Films with (110) faces that contain palladium and their maximum atomic spin moment and mean nearest-neighbour distance

We consider here 9 films with (110) faces that contain palladium, whose maximum atomic spin moment and mean nearest-neighbour distance were computed with PBEsol in GPAW and are listed in the table that follows.

| crystal | crystal structure | film | max. spin moment of an atom (μB) | mean nearest-neighbour distance (Å) |
|---|---|---|---|---|
| Co4CuPd(110) | – | 7 Å, Cu at the surface | 1.87 | 2.369 |
| Co4AgPd(110) | – | 7 Å, Ag at the surface | 1.86 | 2.400 |
| Co2Pd(110) | – | 7 Å, Pd at the surface | 1.92 | 2.400 |
| Co4PdIr(110) | – | 7 Å, Ir at the surface | 1.85 | 2.418 |
| Co3Pd(110) | Pmmm | 6.2 Å | 1.87 | 2.419 |
| FeCoPd(110) | I4mm | 5.8 Å | 2.95 | 2.421 |
| Fe2CoPd(110) | P4/mmm | 5.7 Å | 2.93 | 2.440 |
| MnFeNiPd(110) | Pmm2 | 6.4 Å | 3.67 | 2.479 |
| FePdRh2(110) | – | 8 Å, Fe at the surface | 3.11 | 2.579 |

A larger maximum atomic spin moment tends to accompany a larger mean nearest-neighbour distance in this table. Compare Co4CuPd(110) with Co4PdIr(110): the maximum atomic spin moment is larger for Co4CuPd(110) (1.87 μB, against 1.85 μB), whereas the mean nearest-neighbour distance is smaller (2.369 Å, against 2.418 Å). For the other crystals the mean maximum atomic spin moment is 1.87 μB, while for the 4 that contain iron it is 3.17 μB.